The table lists the electron affinity and minimum direct gap of 13 films with (11-20) faces, as calculated with PBE in VASP 6.6.1. Prior to these calculations, the structures had been relaxed with PBEsol.

| crystal | crystal structure | film | electron affinity (eV) | minimum direct gap (eV) |
|---|---|---|---|---|
| AlInP2(11-20) | R3m | 6.0 Å | 4.84 | 0.63 |
| AlBN2(11-20) | P3m1 | 7.1 Å | 2.53 | 2.43 |
| TlBiS2(11-20) | R-3m | 8.2 Å | 3.22 | 1.56 |
| GaAlAs2(11-20) | R3m | 6.0 Å | 4.92 | 0.44 |
| ZnHg4Se5(11-20) | R3m | 4.3 Å | 4.06 | 1.31 |
| ZnTe(11-20) | P6_422 | 7.8 Å | 3.74 | 0.61 |
| SnC(11-20) | wurtzite | 7.1 Å, H-capped | 2.17 | 2.60 |
| LaOF(11-20) | R-3m | 6.0 Å | 1.15 | 3.38 |
| ZnSiP2(11-20) | P3m1 | 7.5 Å | 4.65 | 0.98 |
| ZnS(11-20) | wurtzite | 5.7 Å | 3.33 | 2.86 |
| SrAl2Si2(11-20) | P-3m1 | 4.2 Å | 3.37 | 0.90 |
| AlH3(11-20) | R-3c | 11.0 Å | 4.50 | 2.47 |
| AgHF2(11-20) | R-3m | 3.7 Å | 3.89 | 2.53 |

The electron affinity mostly decreases as the minimum direct gap increases. An exception is AlH3(11-20): its minimum direct gap is larger than that of SrAl2Si2(11-20) (2.47 eV against 0.90 eV), yet its electron affinity is larger (4.50 eV against 3.37 eV). The largest minimum direct gap in the table is found for LaOF(11-20) (3.38 eV), the smallest for GaAlAs2(11-20) (0.44 eV). AlBN2(11-20) and AlH3(11-20) have nearly the same minimum direct gap (2.43 eV and 2.47 eV), but their electron affinity differs clearly (2.53 eV and 4.50 eV).